# A table of maximum zone-centre phonon frequency without LO shift, minimum optical phonon frequency, density of states near the Fermi level and density for crystals of two elements

Here are the maximum zone-centre phonon frequency without LO shift, minimum optical phonon frequency, density of states near the Fermi level and density I calculated for 8 crystals of two elements, using PBEsol as implemented in VASP 6.6.1.

| crystal | max. phonon at Γ, no LO shift (cm⁻¹) | min. optical phonon at Γ (cm⁻¹) | DOS within 0.2 eV of the Fermi level (states/eV per atom) | density (g/cm³) |
|---|---|---|---|---|
| Au5Sn (R32) | 141.87 | 41.9 | 0.27 | 17.110 |
| NiB (NiAs type) | 1016.93 | 210.3 | 0.55 | 6.924 |
| Ti2In (I4/mmm) | 236.10 | 121.8 | 1.13 | 6.448 |
| OsRe3 (Pm-3n) | 249.68 | 60.7 | 0.79 | 21.283 |
| Nb2Mo (CdI2 type) | 210.84 | 176.1 | 0.85 | 9.383 |
| TiBi (NiAs type) | 227.27 | 102.5 | 0.94 | 9.225 |
| NiAs2 (Pnnm) | 296.41 | 117.1 | 0.41 | 7.219 |
| NbAl (WC type) | 340.43 | 176.8 | 0.69 | 5.886 |

The minimum optical phonon frequency tends to move opposite to the density, in the sense that crystals whose density is higher mostly have a lower minimum optical phonon frequency. An example that does not follow the pattern is Nb2Mo, whose density of 9.383 g/cm³ exceeds the 7.219 g/cm³ of NiAs2, while the minimum optical phonon frequency of Nb2Mo (176.1 cm⁻¹) is higher than that of NiAs2 (117.1 cm⁻¹). OsRe3 comes out with the highest density in the table (21.283 g/cm³), and NbAl with the lowest density (5.886 g/cm³). For Nb2Mo and TiBi the density is nearly the same, 9.383 g/cm³ against 9.225 g/cm³, whereas the minimum optical phonon frequency differs markedly, 176.1 cm⁻¹ against 102.5 cm⁻¹.